**Results for crystals that contain nickel: density of states near the Fermi level and Fermi velocity**

TPSS calculations in VASP gave the density of states near the Fermi level and Fermi velocity listed here for 10 crystals that contain nickel. Relaxation of the structures had been done with PBE, ahead of the calculations listed here. The mean atomic mass came from the formula, not from the calculations.

```
crystal               mean atomic mass (u)  DOS within 0.2 eV of the Fermi level (states/eV per atom)  mean Fermi velocity (×10⁵ m/s)
Mg2Ni (antifluorite)                    36                                                      0.397                           7.591
VNiF (R3m)                              43                                                      0.938                           2.727
VNi2 (Immm)                             56                                                      0.892                           3.367
Fe2Ni (P-3m1)                           57                                                      1.128                           2.868
NiSnPF (P4/mmm)                         57                                                      1.023                           2.336
LiNi2Sn (Heusler)                       61                                                      0.631                           5.249
Fe2NiRu (P4/mmm)                        68                                                      1.531                           1.943
Ni2CuSn (Heusler)                       75                                                      0.556                           6.138
CoNiPd2 (Cm)                            83                                                      1.188                           2.628
NiPtSe2 (P-3m1)                        103                                                      0.661                           4.062
```

- The Fermi velocity ranged from 1.943 ×10⁵ m/s for Fe2NiRu to 7.591 ×10⁵ m/s for Mg2Ni.
- Where the density of states near the Fermi level was higher, the Fermi velocity was mostly lower.
- Against this tendency, Fe2Ni had a higher density of states near the Fermi level than VNiF (1.128 states/eV per atom and 0.938 states/eV per atom) but a higher Fermi velocity (2.868 ×10⁵ m/s and 2.727 ×10⁵ m/s).